My calculations with PBE in GPAW gave the minimum direct gaps of the 11 crystals of space group Cm shown in the table. The mean atomic mass in the table is not a result of my calculations. It follows directly from the formula of each crystal.

| crystal | minimum direct gap (eV) | mean atomic mass (u) |
|---|---|---|
| Cd6Te5S | 0.43 | 112.0 |
| ZnPb2Se2S | 1.40 | 111.6 |
| CdPbSeS | 1.55 | 107.7 |
| GeSn2Te2Se | 0.39 | 107.4 |
| Cd2SeS | 0.72 | 84.0 |
| Zn5Cd3Se3S5 | 1.08 | 66.3 |
| Li2P2Te3S3 | 1.29 | 55.5 |
| MgGe2PbN4 | 1.43 | 54.1 |
| Al2Ga3InN6 | 1.69 | 38.5 |
| Zr2Si2SO7 | 3.12 | 31.9 |
| YAl2N3 | 2.70 | 30.8 |

- In general I found that a larger minimum direct gap goes together with a lower mean atomic mass, but not in every case.
- An example that breaks the pattern is ZnPb2Se2S compared with Cd2SeS. Its minimum direct gap (1.40 eV) is larger than that of Cd2SeS (0.72 eV), and still its mean atomic mass (111.6 u) is higher than the 84.0 u of Cd2SeS.
- At the top of the range for minimum direct gap is Zr2Si2SO7 with 3.12 eV, and at the bottom is GeSn2Te2Se with 0.39 eV.